The table below lists the density, volume per atom and formation energy of 10 crystals of space group P6_3/mmc that contain carbon, calculated at the SevenNet-l3i5 level with SevenNet.

| crystal | density (g/cm³) | volume per atom (Å³) | formation energy (eV/atom) |
|---|---|---|---|
| Hf2InC | 11.21 | 17.91 | −0.752 |
| Zr2InC | 6.88 | 18.66 | −0.734 |
| Ta3SiC2 | 12.64 | 13.02 | −0.591 |
| Nb2Al3C4 | 5.09 | 11.40 | −0.322 |
| Nb2GaC | 7.53 | 14.76 | −0.547 |
| V2GaC | 6.35 | 12.00 | −0.546 |
| Ta2Al3C4 | 7.99 | 11.34 | −0.314 |
| NaBC | 2.63 | 9.63 | −0.061 |
| Nb2AsC | 7.75 | 14.61 | −0.656 |
| Nb2PC | 6.88 | 13.81 | −0.798 |

Across the table, the formation energy generally runs opposite to the volume per atom: where the volume per atom is larger, the formation energy is usually lower. This trend does not hold for every pair, however. Of Zr2InC and Nb2PC, Zr2InC has the larger volume per atom (18.66 Å³ against 13.81 Å³), yet its formation energy (−0.734 eV/atom) is higher than that of Nb2PC (−0.798 eV/atom).